The following table holds calculated values. It gives the basal-plane product of resistivity and mean free path and Drude plasma energy for 6 crystals of space group I4/mmm. The calculations used PBEsol in SIESTA. The formula of each crystal gives its mean atomic mass. No calculation is involved in that value.

```
crystal  mean atomic mass (u)  basal-plane product of resistivity and mean free path (×10⁻¹⁶ Ω m²)  Drude plasma energy (eV)
Sn                     118.71                                                                 5.82                    11.437
In                     114.82                                                                 6.84                    10.641
LaC2                    54.31                                                                13.76                     5.882
LaN2                    55.64                                                                11.54                     5.728
LaO2                    56.97                                                               146.97                     5.076
TiH2                    16.63                                                                15.66                     3.199
```

Sn has the highest Drude plasma energy in the table, at 11.437 eV. TiH2 has the lowest, at 3.199 eV. As a rule, a larger basal-plane product of resistivity and mean free path goes with a lower Drude plasma energy in this table.

LaC2 and LaN2 form an exception. LaC2 has the larger basal-plane product of resistivity and mean free path of the two, with 13.76 ×10⁻¹⁶ Ω m² against 11.54 ×10⁻¹⁶ Ω m². Its Drude plasma energy, however, is higher, with 5.882 eV against 5.728 eV. The mean Drude plasma energy is 5.562 eV for the 3 crystals that contain lanthanum. It is 8.426 eV for all other crystals.